**Crystals with the Heusler structure and their calculated Young's modulus, formation energy, lattice parameter a and elastic constant C12**

In a series of SIESTA calculations with LDA, the Young's modulus, formation energy, lattice parameter a and elastic constant C12 were determined for 12 crystals with the Heusler structure, and the table summarizes the outcome.

| crystal | Young's modulus (GPa) | formation energy (eV/atom) | a (Å) | C12 (GPa) |
|---|---|---|---|---|
| AlRu2Mo | 267.89 | -0.299 | 6.03 | 234.3 |
| MnNi2Sn | 105.68 | -0.064 | 5.89 | 174.2 |
| Al2AuPd | 118.07 | -0.668 | 6.15 | 153.9 |
| Al2CoCu | 191.43 | -0.423 | 5.72 | 147.8 |
| ZrZnAg2 | 103.39 | -0.174 | 6.42 | 140.1 |
| Li2AgGe | 74.38 | -0.301 | 6.06 | 61.5 |
| Li2CdSi | 69.12 | -0.209 | 6.17 | 55.3 |
| Li2CdSn | 67.01 | -0.387 | 6.50 | 43.5 |
| CsNa2P | 13.29 | -0.304 | 7.40 | 12.6 |
| CsNa2As | 20.24 | -0.422 | 7.54 | 11.6 |
| CsNa2Sb | 28.53 | -0.502 | 7.85 | 10.6 |
| CsNa2Bi | 28.27 | -0.472 | 7.98 | 9.9 |

At the upper end of the Young's modulus values stands AlRu2Mo with 267.89 GPa, and at the lower end stands CsNa2P with 13.29 GPa. The elastic constant C12 and the Young's modulus broadly rise together: crystals whose elastic constant C12 is higher usually also have a higher Young's modulus. Not all crystals follow the trend, as MnNi2Sn and Al2CoCu show. The elastic constant C12 is higher for MnNi2Sn (174.2 GPa versus 147.8 GPa), but the Young's modulus of MnNi2Sn, 105.68 GPa, is lower than that of Al2CoCu, 191.43 GPa.